For 8 crystals of three elements, the mean nearest-neighbour distance, density of states near the Fermi level and formation energy given below were calculated with optB88-vdW in SIESTA.

```
crystal       structure  mean nearest-neighbour distance (Å)  DOS within 0.2 eV of the Fermi level (states/eV per atom)  formation energy (eV/atom)
La2Cd3Pt3          Amm2                                2.918                                                       0.57                      -0.690
CdSnTe2           P-6m2                                2.917                                                       0.34                      -0.121
LuAuSn     half-Heusler                                2.883                                                       0.07                      -0.741
In2Ni3Sn2          C2/m                                2.628                                                       0.48                      -0.116
Hf2TeS3            P3m1                                2.614                                                       0.18                      -1.607
Al4Ni3Cu         P4/mmm                                2.517                                                       0.31                      -0.554
ZrTa2C3          I4/mmm                                2.245                                                       0.31                      -0.855
Al4AsN3              Cm                                1.995                                                       0.05                      -1.127
```

- The lowest formation energy, -1.607 eV/atom, belongs to Hf2TeS3, and the highest, -0.116 eV/atom, to In2Ni3Sn2.
- Ordered by formation energy, the crystals fall roughly into the same order of density of states near the Fermi level.
- The trend does not hold for CdSnTe2 relative to La2Cd3Pt3. The formation energy is higher for CdSnTe2 (-0.121 eV/atom) than for La2Cd3Pt3 (-0.690 eV/atom), while the density of states near the Fermi level is lower for CdSnTe2 (0.34 states/eV per atom) than for La2Cd3Pt3 (0.57 states/eV per atom).
- Crystals that contain tin, 3 in number, average -0.326 eV/atom in formation energy, while the remainder average -0.967 eV/atom.